# Volume per atom, Poisson's ratio, shear modulus and longitudinal speed of sound for crystals of four elements

SevenNet was used with SevenNet-0 to calculate the volume per atom, Poisson's ratio, shear modulus and longitudinal speed of sound of the 19 crystals of four elements tabulated below.

| crystal | volume per atom (Å³) | Poisson's ratio | shear modulus (GPa) | longitudinal speed of sound (km/s) |
|---|---|---|---|---|
| Al2Ga9InN12 (Cm) | 11.84 | 0.2856 | 88 | 7.2 |
| Ba2ScTaO6 (P4/mmm) | 14.44 | 0.2477 | 87 | 6.1 |
| Ca3Ta4SnO14 (R-3m) | 13.49 | 0.2604 | 86 | 6.3 |
| ZrNbW2C4 (C2/m) | 11.30 | 0.3911 | 73 | 6.1 |
| Al2RuBiO6 (R3) | 10.53 | 0.3162 | 60 | 5.5 |
| Sr2ZrPbO6 (C2/m) | 14.86 | 0.2983 | 58 | 5.6 |
| AlGaCu2O4 (P-3m1) | 10.79 | 0.3451 | 57 | 6.6 |
| HfTiRuN3 (Imm2) | 10.93 | 0.3920 | 54 | 5.7 |
| YGaIn2O6 (R3) | 12.78 | 0.3357 | 54 | 5.9 |
| MnNi5CuPt (Pmmm) | 11.82 | 0.3677 | 51 | 4.8 |
| CdCuW2O8 (P2) | 12.58 | 0.3349 | 30 | 4.0 |
| Ti2NiPtGe2 (P-4m2) | 16.61 | 0.4104 | 25 | 4.5 |
| Ga3In3As5P (P1) | 25.97 | 0.3109 | 22 | 4.0 |
| Be3CdTe2S2 (Cmm2) | 21.18 | 0.3297 | 21 | 4.3 |
| Zn7HgTe2S6 (P3m1) | 23.27 | 0.3507 | 19 | 4.1 |
| Zn2Cd2TeSe3 (P3m1) | 28.24 | 0.3572 | 14 | 3.5 |
| ZnSnTeSe (R3m) | 28.47 | 0.3432 | 14 | 3.2 |
| Cd4Hg4SeS7 (Pm) | 27.15 | 0.3782 | 13 | 3.3 |
| CsK3Ag2Bi2 (Pm) | 39.14 | 0.3034 | 6 | 2.1 |

- There is a broad tendency for a higher longitudinal speed of sound to go with a smaller volume per atom.
- The trend does not hold for Ca3Ta4SnO14 and Al2RuBiO6. Although Ca3Ta4SnO14 has the higher longitudinal speed of sound of the two (6.3 km/s versus 5.5 km/s), its volume per atom of 13.49 Å³ is larger than that of Al2RuBiO6 (10.53 Å³).
- The 3 crystals that contain selenium have a mean volume per atom of 27.95 Å³. For the remaining entries the mean is 16.35 Å³.
- At 39.14 Å³, the volume per atom of CsK3Ag2Bi2 is the largest in the table, whereas that of Al2RuBiO6, at 10.53 Å³, is the smallest.

Not every crystal in this data set has necessarily been made. The calculations do not settle that question, and some entries are purely theoretical.